We now look at 20 crystals that contain titanium. Their bulk modulus, elastic constant C33 and volume per atom, as given below, come from MACE-MPA-0 calculations carried out in MACE.

| crystal | bulk modulus (GPa) | C33 (GPa) | volume per atom (Å³) |
|---|---|---|---|
| TiAl2Mo3C2 (P3m1) | 190.3 | 316 | 13.31 |
| Ti5Ni3 (P4/mmm) | 136.4 | 145 | 14.48 |
| TiRu2Ge (P4/mmm) | 248.1 | 450 | 14.11 |
| La2Ti2SO5 (P4/mmm) | 142.4 | 173 | 13.95 |
| TiVGe (I4/mmm) | 151.2 | 290 | 15.13 |
| TiMoN (I-4m2) | 200.5 | 174 | 12.20 |
| MgTiCo6C2 (P4/mmm) | 192.8 | 345 | 10.58 |
| TiTaB2 (P4/mmm) | 236.7 | 551 | 11.84 |
| Hf2Ti2N3 (R3m) | 225.6 | 401 | 12.05 |
| Ti6NO2 (P-31m) | 187.6 | 359 | 12.25 |
| TiTa2SiC2 (I4mm) | 192.9 | 299 | 13.54 |
| SrTiO3 (R3m) | 129.8 | 237 | 12.37 |
| SrTiAl2O6 (P4/mmm) | 184.0 | 352 | 10.13 |
| Ti3Ru2 (I4/mmm) | 192.4 | 366 | 14.85 |
| Ti2RuC (P6_3/mmc) | 183.0 | 301 | 12.67 |
| ScTiSO6 (P312) | 164.4 | 254 | 10.26 |
| Sc2TiInO6 (R3) | 156.4 | 232 | 11.94 |
| La3TiAl2O9 (P4/mmm) | 199.1 | 306 | 11.52 |
| SrTiAl2O6 (P-3m1) | 146.1 | 306 | 11.54 |
| TiS (I4_1md) | 165.0 | 241 | 14.81 |

The bulk modulus ranges from 129.8 GPa for SrTiO3 up to 248.1 GPa for TiRu2Ge. Crystals with a higher elastic constant C33 mostly have a higher bulk modulus as well, although this is a tendency rather than a strict rule.

An exception appears with SrTiAl2O6 (P-3m1) and TiMoN. The bulk modulus of SrTiAl2O6 (P-3m1) is lower (146.1 GPa, against 200.5 GPa for TiMoN), even though SrTiAl2O6 (P-3m1) has the higher elastic constant C33 (306 GPa, against 174 GPa). The 3 crystals that contain strontium have a mean bulk modulus of 153.3 GPa, while the others have a mean of 186.2 GPa. The elastic constant C33 of La2Ti2SO5 (173 GPa) is close to that of TiMoN (174 GPa). Their bulk modulus, however, is quite different, 142.4 GPa for La2Ti2SO5 and 200.5 GPa for TiMoN.